Maximum shift of a host atom and maximum gap near the Fermi level for a set of point defects in crystals that contain antimony

The table lists maximum shift of a host atom and maximum gap near the Fermi level for 20 point defects in crystals that contain antimony, calculated with PBEsol in VASP.

| crystal | crystal structure | defect | max. shift of a host atom (Å) | max. gap near the Fermi level (eV) |
|---|---|---|---|---|
| Ba2BiSbCl2O4 | Amm2 | Cl vacancy (4-fold site), cell of 29 atoms | 0.08 | 2.09 |
| SrSb2O6 | P-31m | O interstitial, cell of 28 atoms | 0.86 | 1.84 |
| BiSb3Te3S3 | – | S-on-Te antisite (site 1 of 3), sheet, cell of 20 atoms | 0.08 | 0.68 |
| InAlSb2 | P-4m2 | Al-on-Sb antisite, cell of 32 atoms | 0.26 | 0.35 |
| AlSb | zinc blende | O interstitial, cell of 55 atoms | 0.52 | 1.08 |
| TaV2SbO10 | P4 | Sb-on-V antisite, cell of 28 atoms | 0.28 | 1.88 |
| Al3InSb4 | P-43m | In vacancy, cell of 31 atoms | 0.48 | 0.70 |
| BiSb3Te6 | – | Te vacancy (site 5 of 6), sheet, cell of 19 atoms | 0.24 | 0.42 |
| Al3SbAsP | P3m1 | As-on-P antisite, cell of 24 atoms | 0.08 | 0.35 |
| Al2SbP | R3m | Al vacancy (next to 3 P and 1 Sb), cell of 27 atoms | 0.60 | 0.51 |
| Al6SbAs3P2 | Cm | Sb-on-Al antisite (site 2 of 4), cell of 36 atoms | 0.35 | 0.27 |
| AlGaSbAs | R3m | Sb vacancy, cell of 27 atoms | 0.66 | 0.44 |
| Li3SbS3 | R-3 | H interstitial, cell of 29 atoms | 0.43 | 1.17 |
| BSb | zinc blende | Cu interstitial, cell of 33 atoms | 0.08 | 0.61 |
| Al3SbAs2 | I-4m2 | Al interstitial, cell of 31 atoms | 0.19 | 0.60 |
| Sb2Te2S | – | S vacancy, sheet, cell of 34 atoms | 0.09 | 0.40 |
| Tl3SbS3 | R3m | S interstitial, cell of 29 atoms | 1.28 | 1.07 |
| Ga2InSb2P | Imm2 | Sb-on-Ga antisite (next to 2 P and 2 Sb), cell of 30 atoms | 0.44 | 0.26 |
| BaSb2O6 | P-31m | Sb vacancy, cell of 26 atoms | 0.28 | 2.23 |
| Al2InSb3 | Imm2 | Al-on-In antisite, cell of 30 atoms | 0.12 | 0.86 |

The largest maximum gap near the Fermi level belongs to the Sb vacancy in BaSb2O6, at 2.23 eV, and the smallest maximum gap near the Fermi level to the Sb-on-Ga antisite in Ga2InSb2P, at 0.26 eV. A plot of maximum gap near the Fermi level against maximum shift of a host atom for these crystals would show scatter rather than a trend. If the table is split, the 4 crystals that contain oxygen come to a mean maximum gap near the Fermi level of 2.01 eV, the rest to 0.61 eV.